The maximum shift of a host atom and outward shift of the neighbours of point defects in crystals that contain magnesium

In the following table, 16 point defects in crystals that contain magnesium are compared by their maximum shift of a host atom and outward shift of the neighbours, each value calculated with SevenNet-l3i5+D3(BJ) in SevenNet.

\begin{tabular}{lrrrr}
\hline
crystal & crystal structure & defect & max. shift of a host atom (Å) & mean outward shift of neighbours (Å) \\
\hline
MgZn6Te2Se5 & R3m & Se vacancy (site 3 of 5), cell of 41 atoms & 0.76 & -0.37 \\
Mg3ZnF8 & Immm & F vacancy (site 2 of 3), cell of 35 atoms & 0.68 & -0.16 \\
MgSnO2 & P2\_1/m & O vacancy (next to 3 Mg and 1 Sn), cell of 31 atoms & 0.42 & 0.19 \\
MgZnO2 & Cm & Mg vacancy (site 1 of 3), cell of 23 atoms & 0.40 & 0.21 \\
MgZnTe2 & Pmn2\_1 & Mg vacancy, cell of 31 atoms & 0.38 & -0.35 \\
Mg2SiSnN4 & I-4 & Sn vacancy, cell of 31 atoms & 0.37 & 0.36 \\
MgO & P4\_2/mnm & Mg vacancy, cell of 31 atoms & 0.33 & 0.23 \\
MgZn3O4 & P3m1 & O vacancy (site 1 of 4), cell of 31 atoms & 0.30 & -0.21 \\
MgCdS2 & P3m1 & Mg vacancy, cell of 35 atoms & 0.24 & -0.10 \\
Mg3P2 & P-3m1 & Mg vacancy (6-fold site), cell of 29 atoms & 0.24 & 0.14 \\
Mg3Zn4SeS6 & Cm & Mg vacancy (site 2 of 3), cell of 27 atoms & 0.20 & -0.18 \\
Mg4ZnO5 & R-3m & Mg vacancy (site 2 of 2), cell of 39 atoms & 0.14 & 0.11 \\
Mg3HgSe2S2 & Pmm2 & S-on-Se antisite (next to 2 Hg and 2 Mg), cell of 32 atoms & 0.11 & -0.09 \\
Mg3ZnO4 & Pm-3m & Mg vacancy, cell of 31 atoms & 0.10 & 0.10 \\
Mg3Zn2CdSe6 & P3m1 & Mg-on-Zn antisite (site 2 of 2), cell of 36 atoms & 0.09 & 0.08 \\
MgZn2O3 & P3m1 & Mg-on-Zn antisite (site 3 of 4), cell of 36 atoms & 0.02 & -0.02 \\
\hline
\end{tabular}

Among these crystals, the largest outward shift of the neighbours belongs to the Sn vacancy in Mg2SiSnN4 (0.36 Å) and the smallest outward shift of the neighbours to the Se vacancy in MgZn6Te2Se5 (−0.37 Å). Comparing outward shift of the neighbours with maximum shift of a host atom across the table reveals no clear pattern. A mean outward shift of the neighbours of −0.08 Å is found for the 10 crystals that contain zinc, compared with 0.12 Å for the others.